## Calculated mean nearest-neighbour distance, energy above the bulk and layer spacing of sheets that contain zirconium

Listed: 11 sheets that contain zirconium, with their mean nearest-neighbour distance, energy above the bulk and layer spacing from PET-MAD-S 1.6+D3(BJ) calculations in UPET.

```
crystal	mean nearest-neighbour distance (Å)	energy above the bulk (J/m²)	layer spacing (Å)
ZrHfN2Cl2	2.33	0.227	9.27
ZrNCl	2.34	0.269	9.26
ZrTe5	2.88	0.292	7.33
ZrSn3Se8	2.71	0.325	6.18
ZrSnS4	2.57	0.336	5.89
ZrSe2	2.69	0.343	6.14
ZrHf2Se6	2.67	0.344	6.19
Zr2Hf3S10	2.55	0.350	5.82
ZrSeS	2.61	0.356	5.95
ZrHf4S10	2.54	0.358	5.83
ZrS2	2.57	0.369	5.78
```

Energy above the bulk: maximum 0.369 J/m² (ZrS2), minimum 0.227 J/m² (ZrHfN2Cl2). Crystals with a higher energy above the bulk mostly have a smaller layer spacing.

An exception: the energy above the bulk of ZrHf2Se6 is higher than that of ZrSnS4 (0.344 J/m² against 0.336 J/m²), but its layer spacing is larger (6.19 Å against 5.89 Å). Average energy above the bulk of the 5 crystals that contain sulfur: 0.354 J/m². Of the others: 0.300 J/m².